# Defect formation energy and gap between filled and empty levels across point defects in crystals that contain tellurium, computed values

Each of the 6 point defects in crystals that contain tellurium in the table was calculated with PBEsol in Quantum ESPRESSO 7.5, and the columns give the defect formation energy and gap between filled and empty levels that came out.

| crystal | crystal structure | defect | defect formation energy (eV) | gap between filled and empty levels (eV) |
|---|---|---|---|---|
| MgZnHg3Te5 | Imm2 | Zn-on-Hg antisite (site 3 of 3), cell of 30 atoms | −0.52 | 0.15 |
| Sc2GeTe3Se | Imm2 | Sc vacancy (next to 2 Se and 4 Te), cell of 34 atoms | 4.16 | 0.00 |
| Cd4TeSe2S | Pm | Cd interstitial, −1% biaxial strain in the (001) plane, cell of 33 atoms | 1.59 | 0.25 |
| Zn3Te2S | P3m1 | Te vacancy (site 3 of 4), cell of 35 atoms | 2.71 | 0.15 |
| Pb4TeSe2S | C2/m | Te-on-S antisite, cell of 32 atoms | 0.44 | 0.28 |
| Zn2TeS | P3m1 | Te-on-Zn antisite (site 6 of 6), cell of 36 atoms | 3.13 | 0.00 |

There is a tendency in the table: a larger gap between filled and empty levels mostly comes with a lower defect formation energy. The tendency does not hold for the Cd interstitial in Cd4TeSe2S and the Zn-on-Hg antisite in MgZnHg3Te5. The gap between filled and empty levels of the Cd interstitial in Cd4TeSe2S is larger, 0.25 eV compared with 0.15 eV, but its defect formation energy, 1.59 eV, is higher than that of the Zn-on-Hg antisite in MgZnHg3Te5, −0.52 eV. The defect energies are for neutral defects, with atoms exchanged with the pure elements.